For 11 crystals that contain magnesium we calculated the transverse speed of sound and density with PBE, using the unnamed plane-wave code. The results are collected in the table below.

```
crystal    structure  transverse speed of sound (km/s)  density (g/cm³)
CaMgZr2P4     P4/mmm                               3.8             3.90
LiMg       CsCl type                               3.6             1.28
MgZnS2        P4/mmm                               3.6             3.70
Li2MgSiS4     Pmn2_1                               3.0             1.97
MgCu2SiS4     Pmn2_1                               2.9             3.35
MgCo2O4         Pmmn                               2.9             5.00
MgZnSe2       P4/mmm                               2.7             5.10
Li2MgSn       P4/mmm                               2.5             3.36
La2MgZn       P4/mmm                               2.0             5.30
MgZnTe2       P4/mmm                               1.9             5.62
Li2MgHg       P4/mmm                               1.8             5.22
```

Broadly speaking, the transverse speed of sound and the density move in opposite directions: where the former is higher, the latter is usually lower. This tendency is not without exceptions. CaMgZr2P4 has a higher transverse speed of sound than Li2MgSiS4 (3.8 km/s against 3.0 km/s), yet its density is higher (3.90 g/cm³ against 1.97 g/cm³). MgCo2O4 also departs from the trend when compared with Li2MgSn, as it combines a higher transverse speed of sound (2.9 km/s versus 2.5 km/s) with a higher density (5.00 g/cm³ versus 3.36 g/cm³). Of the crystals considered, CaMgZr2P4 has the highest transverse speed of sound, at 3.8 km/s, whereas Li2MgHg, at 1.8 km/s, has the lowest. The series MgZnS2 3.6 km/s, MgZnSe2 2.7 km/s, MgZnTe2 1.9 km/s differs only in one element, taken successively down a group, and the transverse speed of sound falls monotonically along it.

As volumes from PBE usually exceed the measured values slightly, the resulting densities are expected to be slightly low.